The table below lists the defect formation energy and maximum gap near the Fermi level of 16 point defects in crystals that contain tin, calculated with PBE+D3(BJ) in GPAW.

| crystal | crystal structure | defect | defect formation energy (eV) | max. gap near the Fermi level (eV) |
|---|---|---|---|---|
| Sn3Se5S | P3m1 | S-on-Se antisite (site 2 of 5), cell of 36 atoms | -0.28 | 0.516 |
| HfSn3SeS7 | P3m1 | Se-on-S antisite (site 4 of 7), cell of 36 atoms | 0.31 | 0.635 |
| ZrSn4S10 | P-3m1 | Sn interstitial, cell of 46 atoms | 0.65 | 0.373 |
| HfSn2Se6 | C2/m | Se vacancy (next to 1 Hf and 2 Sn), cell of 26 atoms | 1.60 | 0.245 |
| SnSeS | P3m1 | Se vacancy, +0.8% biaxial strain in the (0001) plane, cell of 26 atoms | 1.74 | 0.339 |
| ZrHfSn2S8 | P3m1 | S vacancy (site 2 of 8), cell of 35 atoms | 1.78 | 0.638 |
| Sn2Se3S | P3m1 | S-on-Sn antisite (next to 6 Se), cell of 24 atoms | 2.09 | 0.608 |
| SnSe2 | CdI2 type | Se-on-Sn antisite, cell of 27 atoms | 2.13 | 0.462 |
| ZrSn3Se5S3 | Pm | S vacancy (next to 1 Sn and 2 Zr), cell of 23 atoms | 2.20 | 0.245 |
| HfSnSe2S2 | P2/m | S-on-Sn antisite, cell of 24 atoms | 2.31 | 0.296 |
| HfTiSn2S8 | P3m1 | S-on-Sn antisite (site 2 of 2), cell of 36 atoms | 2.56 | 0.449 |
| Sn3SeS5 | P3m1 | S-on-Sn antisite (site 1 of 3), cell of 36 atoms | 2.90 | 0.715 |
| ZrSnS4 | P2/m | Sn vacancy, cell of 23 atoms | 3.46 | 0.299 |
| Sn2SeS3 | P3m1 | Sn vacancy (next to 6 S), −1% biaxial strain in the (0001) plane, cell of 23 atoms | 3.55 | 0.771 |
| HfSnS4 | P-3m1 | Sn vacancy, cell of 23 atoms | 3.60 | 0.810 |
| ZrSnSe2S2 | Pm | Zr vacancy, cell of 23 atoms | 6.56 | 0.204 |

The defect formation energy and the maximum gap near the Fermi level appeared unrelated for this set. The upper end of the maximum gap near the Fermi level range was 0.810 eV, for the Sn vacancy in HfSnS4. The lower end was 0.204 eV, for the Zr vacancy in ZrSnSe2S2. Averaged over the 5 crystals that contain zirconium, the maximum gap near the Fermi level was 0.352 eV. For the rest it was 0.531 eV. Each defect was neutral, and the pure elements served as the reservoir for exchanged atoms in the energies.